For 10 oxygen-doped crystals we now have density of states near the Fermi level and distance to the site's neighbours, calculated at the PBE level in VASP 6.6.1. They are all in the table.

| crystal | crystal structure | defect | DOS within 0.4 eV of the Fermi level (states/eV per atom) | mean distance to neighbours (Å) |
|---|---|---|---|---|
| GaInP2 | R-3m | O-doped, cell of 28 atoms | 0.398 | 2.67 |
| Hf3TiN4 | Pm-3m | O-doped, cell of 32 atoms | 0.365 | 2.36 |
| WN | WC type | O-doped, +1.2% biaxial strain in the (0001) plane, cell of 36 atoms | 0.469 | 2.35 |
| HfN | rock salt | O-doped, cell of 54 atoms | 0.298 | 2.34 |
| ScTaC2 | R-3m | O-doped, cell of 28 atoms | 0.154 | 2.34 |
| TiMo3N4 | P-6m2 | O-doped, +1.5% biaxial strain in the (0001) plane, cell of 32 atoms | 0.497 | 2.27 |
| TiN | rock salt | O-doped, cell of 32 atoms | 0.418 | 2.23 |
| ZrTiN | Cmmm | O-doped, cell of 24 atoms | 0.564 | 2.17 |
| TiH2 | fluorite | O-doped, cell of 24 atoms | 0.449 | 1.95 |
| LiC6 | P6/mmm | O-doped, cell of 28 atoms | 0.111 | 1.59 |

Density of states near the Fermi level and distance to the site's neighbours look unrelated in this set, at least as far as we can tell from the table. Of all crystals in the table, O-doped GaInP2 has the largest distance to the site's neighbours (2.67 Å) and O-doped LiC6 the smallest distance to the site's neighbours (1.59 Å).